Computed lattice parameter a, formation energy and density of crystals of space group I422

The following lattice parameter a, formation energy and density values were obtained from VASP 6.6.1 calculations with LDA. The set comprised 8 crystals of space group I422.

```json
[
  {"crystal": "CoAuPb4", "a (Å)": 6.89, "formation energy (eV/atom)": 0.13, "density (g/cm³)": 13.499},
  {"crystal": "Al4CuPt", "a (Å)": 6.05, "formation energy (eV/atom)": -0.48, "density (g/cm³)": 6.777},
  {"crystal": "GaIn3Te4", "a (Å)": 8.11, "formation energy (eV/atom)": -0.20, "density (g/cm³)": 6.717},
  {"crystal": "ZnAl4Pt", "a (Å)": 6.13, "formation energy (eV/atom)": -0.40, "density (g/cm³)": 6.564},
  {"crystal": "Al4CuRh", "a (Å)": 5.94, "formation energy (eV/atom)": -0.46, "density (g/cm³)": 5.210},
  {"crystal": "Al4CuAg", "a (Å)": 6.11, "formation energy (eV/atom)": -0.08, "density (g/cm³)": 4.983},
  {"crystal": "Al4CoCu", "a (Å)": 5.83, "formation energy (eV/atom)": -0.33, "density (g/cm³)": 4.711},
  {"crystal": "CsKH2F4", "a (Å)": 5.76, "formation energy (eV/atom)": -2.49, "density (g/cm³)": 3.518}
]
```

- The largest lattice parameter a in the table belonged to GaIn3Te4, at 8.11 Å, and the smallest to CsKH2F4, at 5.76 Å.
- In most cases, the crystals with the higher density also showed the larger lattice parameter a.
- The trend did not hold for Al4CuPt compared with ZnAl4Pt. Although Al4CuPt had the higher density (6.777 g/cm³ versus 6.564 g/cm³), its lattice parameter a (6.05 Å) was smaller than that of ZnAl4Pt (6.13 Å).
- The mean lattice parameter a was 6.01 Å among the 5 crystals that contain aluminium and 6.92 Å among the rest.
- Similar density did not mean similar lattice parameter a here: Al4CuPt and GaIn3Te4 had 6.777 g/cm³ and 6.717 g/cm³, but 6.05 Å and 8.11 Å.